The table lists the density and mean nearest-neighbour distance of 10 crystals that contain aluminium, calculated with r2SCAN in the unnamed plane-wave code. Mean atomic mass comes from the formula alone, not from the calculations.

| crystal | density (g/cm³) | mean atomic mass (u) | mean nearest-neighbour distance (Å) |
|---|---|---|---|
| AlGaIn2Sn8P4 (P-6m2) | 6.0 | 87.5 | 2.8119 |
| LaAl3Hg (I4mm) | 6.4 | 84.1 | 2.7636 |
| DyAl2 (cubic Laves) | 5.9 | 72.2 | 2.9406 |
| Al6Cu5Ir (Pmmm) | 7.2 | 56.0 | 2.5541 |
| AlInP2 (Cm) | 3.7 | 50.9 | 2.4131 |
| Al3Ni4Ge (Im-3m) | 6.8 | 48.5 | 2.4839 |
| Y2ScAl2In3N8 (Cmm2) | 6.3 | 45.8 | 2.2078 |
| AlCu (WC type) | 5.7 | 45.3 | 2.5679 |
| Al2NiB6 (R-3m) | 4.0 | 19.7 | 1.9148 |
| Al3BN4 (P-43m) | 3.3 | 18.5 | 1.7390 |

The largest mean nearest-neighbour distance in the table belongs to DyAl2 (2.9406 Å), the smallest to Al3BN4 (1.7390 Å). On the whole, sorting by mean nearest-neighbour distance also sorts by mean atomic mass, with some departures. An exception: AlCu, with mean nearest-neighbour distance 2.5679 Å, has a mean atomic mass of 45.3 u, while AlInP2, with mean nearest-neighbour distance 2.4131 Å, has 50.9 u. So AlCu has the larger mean nearest-neighbour distance, but its mean atomic mass is lower.